**Effective hole mass, minimum direct gap and effective electron mass for a set of crystals of three elements**

We calculated the effective hole mass, minimum direct gap and effective electron mass of 9 crystals of three elements with LDA in CP2K, and the table summarizes the results. No calculation was needed for the mean atomic mass, since it follows from the formula.

<table>
<tr><th>crystal</th><th>structure</th><th>hole mass (mₑ)</th><th>mean atomic mass (u)</th><th>minimum direct gap (eV)</th><th>electron mass (mₑ)</th></tr>
<tr><td>AlIn6P7</td><td>I-4m2</td><td>0.2</td><td>66.62</td><td>0.80</td><td>0.07</td></tr>
<tr><td>Zn4Te3Se</td><td>Pm</td><td>0.2</td><td>90.41</td><td>0.81</td><td>0.10</td></tr>
<tr><td>Mg3ZnS4</td><td>R-3m</td><td>0.7</td><td>33.32</td><td>1.82</td><td>0.30</td></tr>
<tr><td>CaZn2P2</td><td>P-3m1</td><td>0.2</td><td>46.56</td><td>0.99</td><td>0.32</td></tr>
<tr><td>K4BrCl3</td><td>Pmmm</td><td>0.9</td><td>42.83</td><td>4.53</td><td>0.35</td></tr>
<tr><td>AlGa4P5</td><td>R3m</td><td>0.2</td><td>46.07</td><td>1.70</td><td>0.38</td></tr>
<tr><td>LaYSe3</td><td>P3m1</td><td>0.3</td><td>92.95</td><td>1.46</td><td>0.43</td></tr>
<tr><td>MgSiO3</td><td>Pnma</td><td>1.4</td><td>20.08</td><td>6.09</td><td>0.44</td></tr>
<tr><td>BiSCl</td><td>Pnma</td><td>0.6</td><td>92.16</td><td>1.68</td><td>0.81</td></tr>
</table>

The minimum direct gap is largest for MgSiO3 (6.09 eV) and smallest for AlIn6P7 (0.80 eV). Crystals with a larger minimum direct gap mostly have a larger effective hole mass as well, though this is a tendency and not a strict rule. AlGa4P5 and LaYSe3 go against this trend. AlGa4P5 has the larger minimum direct gap of the two (1.70 eV against 1.46 eV), yet its effective hole mass (0.2 mₑ) is smaller than that of LaYSe3 (0.3 mₑ). If we separate out the 3 crystals that contain phosphorus, their mean minimum direct gap comes to 1.16 eV, against 2.73 eV for the rest.